We calculated the band gap and effective electron mass of 13 crystals of space group Cm with GLLB-SC in GPAW 26.7.0 and give the results in the table. The crystal structures were relaxed beforehand with r2SCAN+D3(BJ), a different method from the one used for these values. The mean atomic mass needs no calculation of the crystal. It is fixed by the chemical formula.

<table>
<tr><th>crystal</th><th>band gap (eV)</th><th>electron mass (mₑ)</th><th>mean atomic mass (u)</th></tr>
<tr><td>W3MoTeS7</td><td>1.416</td><td>0.6</td><td>83</td></tr>
<tr><td>BiSb3Se6</td><td>0.451</td><td>0.2</td><td>105</td></tr>
<tr><td>Ga4Se3S</td><td>2.010</td><td>0.2</td><td>68</td></tr>
<tr><td>Ga8TeSe6S</td><td>1.598</td><td>0.2</td><td>74</td></tr>
<tr><td>AlB7N8</td><td>3.894</td><td>1.6</td><td>13</td></tr>
<tr><td>WMoSe2S2</td><td>1.287</td><td>0.6</td><td>84</td></tr>
<tr><td>Ga4TeSe3</td><td>1.414</td><td>0.2</td><td>80</td></tr>
<tr><td>Bi3SbS6</td><td>1.836</td><td>0.3</td><td>94</td></tr>
<tr><td>WMoTe2S2</td><td>1.395</td><td>0.6</td><td>100</td></tr>
<tr><td>Ga3InSe4</td><td>1.425</td><td>0.1</td><td>80</td></tr>
<tr><td>Ga3In3Se4S2</td><td>1.563</td><td>0.2</td><td>78</td></tr>
<tr><td>Ga6TeSe5</td><td>1.558</td><td>0.1</td><td>78</td></tr>
<tr><td>HfSn2SeS5</td><td>1.465</td><td>0.7</td><td>73</td></tr>
</table>

In most cases a crystal whose mean atomic mass is higher than another's has a band gap that is smaller. Bi3SbS6 and HfSn2SeS5 go the other way. Although the mean atomic mass of Bi3SbS6 is higher (94 u versus 73 u), its band gap of 1.836 eV is larger than the 1.465 eV found for HfSn2SeS5. The band gap ranges from 0.451 eV for BiSb3Se6 up to 3.894 eV for AlB7N8. Split by whether they contain selenium, the crystals give mean band gaps of 1.419 eV (the 9 that do) and 2.135 eV (the rest).